Debye temperature, Young's modulus and effective electron mass of crystals of four elements

Here we have 7 crystals of four elements, and for each of them the Debye temperature, Young's modulus and effective electron mass as calculated with r2SCAN. The calculations were run in the unnamed plane-wave code.

<table>
<tr><th>crystal</th><th>structure</th><th>elastic Debye temperature (K)</th><th>Young's modulus (GPa)</th><th>electron mass (mₑ)</th></tr>
<tr><td>CaSn2PbO6</td><td>P4/mmm</td><td>501.2</td><td>237</td><td>0.27</td></tr>
<tr><td>AlGaInAs3</td><td>P6_3mc</td><td>316.3</td><td>96</td><td>0.06</td></tr>
<tr><td>ScZnAlO4</td><td>Imma</td><td>678.5</td><td>233</td><td>0.39</td></tr>
<tr><td>GaInCdTe4</td><td>I-4</td><td>173.6</td><td>41</td><td>0.14</td></tr>
<tr><td>YSc2InO6</td><td>R3</td><td>539.1</td><td>191</td><td>0.57</td></tr>
<tr><td>ZnCd5Se3S3</td><td>P3m1</td><td>209.6</td><td>48</td><td>0.13</td></tr>
<tr><td>Li4Zn4AsP3</td><td>P-43m</td><td>482.4</td><td>129</td><td>0.30</td></tr>
</table>

If we compare the effective electron mass with the Debye temperature, we find that the two rise together for the most part. GaInCdTe4 does not fit this tendency: its effective electron mass is larger than that of AlGaInAs3 (0.14 mₑ against 0.06 mₑ), yet its Debye temperature is lower (173.6 K against 316.3 K). The mean effective electron mass is 0.41 mₑ for the 3 crystals that contain oxygen and 0.16 mₑ for all the others.